For 9 crystals that contain silver, the elastic constant C12, electron mean free path at 300 K and Fermi velocity were calculated with PBEsol in the unnamed code, and the results are collected below.

| crystal | C12 (GPa) | electron mean free path at 300 K (nm) | mean Fermi velocity (×10⁵ m/s) |
|---|---|---|---|
| Al3Ag (P4/mmm) | 57.54 | 17.8 | 11.08 |
| LuAg (CsCl type) | 67.23 | 9.0 | 6.23 |
| GaAgPtRu (F-43m) | 192.41 | 4.5 | 3.36 |
| TiGa2Ag (P4/mmm) | 88.32 | 10.6 | 4.87 |
| In2CuAg (P-3m1) | 75.21 | 10.4 | 10.42 |
| AlCu2Ag (P4mm) | 128.54 | 15.2 | 10.96 |
| AgRhIr2 (P3m1) | 180.27 | 7.8 | 4.59 |
| Ag2RhIr (P3m1) | 154.25 | 7.9 | 3.93 |
| NbAlCuAg (P4mm) | 96.39 | 14.5 | 6.44 |

Crystals with a higher Fermi velocity tend to have a lower elastic constant C12. AlCu2Ag and LuAg provide a counterexample. The Fermi velocity of AlCu2Ag is higher (10.96 ×10⁵ m/s against 6.23 ×10⁵ m/s), but the elastic constant C12 of AlCu2Ag is higher (128.54 GPa against 67.23 GPa).